### Calculated Young's modulus and Grüneisen parameter for crystals that contain lithium

The Young's modulus and Grüneisen parameter of 8 crystals that contain lithium were calculated with LDA, using Quantum ESPRESSO, and are collected in the table.

```
crystal        structure  Young's modulus (GPa)  Grüneisen parameter at 300 K
LiI            rock salt                     42                          2.01
LiCl           rock salt                     68                          1.80
LiBr           rock salt                     54                          1.87
LiAlSi      half-Heusler                    132                          1.11
LiAlGe      half-Heusler                    127                          1.19
Li2S        antifluorite                     86                          1.19
Li2O        antifluorite                    186                          1.33
Li2Al2SiGe         P-4m2                    129                          1.15
```

In most cases, the Grüneisen parameter is smaller where the Young's modulus is higher. Li2O and Li2Al2SiGe depart from this tendency. Li2O has the higher Young's modulus (186 GPa against 129 GPa), yet its Grüneisen parameter (1.33) is larger than that of Li2Al2SiGe (1.15).